# Minimum direct gap, mean nearest-neighbour distance and surface energy for a set of films with (11-20) faces

The table below lists minimum direct gap, mean nearest-neighbour distance and surface energy for 15 films with (11-20) faces. All values were calculated with r2SCAN in the unnamed plane-wave code.

```
crystal,crystal structure,film,minimum direct gap (eV),mean nearest-neighbour distance (Å),surface energy (J/m²)
AlGaIn3Sb5(11-20),R3m,9.0 Å,1.20,2.737,0.46
NaBiS2(11-20),R-3m,12.2 Å,2.07,2.655,0.46
Al2In3As5(11-20),R3m,8.4 Å,1.55,2.527,0.61
Mg4Se3S(11-20),P-6m2,6.7 Å,2.96,2.515,0.50
Cd3Hg2Se2S3(11-20),R3m,8.6 Å,1.44,2.514,0.31
Hg2SeS(11-20),P3m1,8.5 Å,1.07,2.511,0.16
GaInAs2(11-20),R3m,6.2 Å,0.95,2.489,0.63
Ga2SbAs(11-20),P3m1,8.4 Å,1.50,2.479,0.47
Mg2Zn3TeSe4(11-20),R3m,8.2 Å,2.61,2.463,0.35
Al4GaAsP4(11-20),R3m,5.8 Å,0.74,2.346,1.03
Al3InBAs5(11-20),R3m,3.9 Å,1.94,2.294,0.46
In2CS(11-20),R3m,7.7 Å,0.88,2.242,0.88
LiCuS(11-20),P6_3/mmc,3.9 Å,2.72,2.193,0.51
Li2TaNbO6(11-20),R-3,5.2 Å,3.88,1.862,1.00
Hf2CN4(11-20),P-3m1,7.0 Å,2.48,1.687,1.48
```

In this set, the minimum direct gap spans 0.74 eV (Al4GaAsP4(11-20)) to 3.88 eV (Li2TaNbO6(11-20)). Here the minimum direct gap and the mean nearest-neighbour distance appear largely unrelated.